The table lists effective hole mass, effective electron mass, band gap and volume per atom for 8 crystals that contain sulfur, calculated with PBE in Quantum ESPRESSO 7.5.

| crystal | hole mass (mₑ) | electron mass (mₑ) | band gap (eV) | volume per atom (Å³) |
|---|---|---|---|---|
| ZnHgS2 (P3m1) | 0.16 | 0.06 | 0.34 | 23.4 |
| Zr2SN2 (P-3m1) | 0.44 | 0.43 | 0.60 | 14.7 |
| NaLiTaNbS6 (R3) | 1.09 | 0.53 | 0.94 | 20.8 |
| Be2Cd3S5 (R3m) | 0.47 | 0.20 | 1.58 | 21.2 |
| AgBS2 (I-42d) | 0.83 | 0.38 | 2.05 | 16.4 |
| Sr4Se3S (Pm-3m) | 0.45 | 0.40 | 2.31 | 30.3 |
| Sc2CdS4 (I-4) | 2.45 | 0.81 | 2.36 | 27.5 |
| CsLi3S2 (P-3m1) | 2.72 | 0.44 | 2.71 | 33.6 |

Crystals with a larger volume per atom mostly have a larger band gap as well. ZnHgS2 and AgBS2 go against this. The volume per atom is 23.4 Å³ for ZnHgS2 and 16.4 Å³ for AgBS2, while the band gap is 0.34 eV for ZnHgS2 and 2.05 eV for AgBS2, so ZnHgS2 has the smaller band gap despite its larger volume per atom. CsLi3S2 tops the table in volume per atom with 33.6 Å³, while Zr2SN2 comes last with 14.7 Å³. Calculated with PBE, band gaps are typically smaller than measured.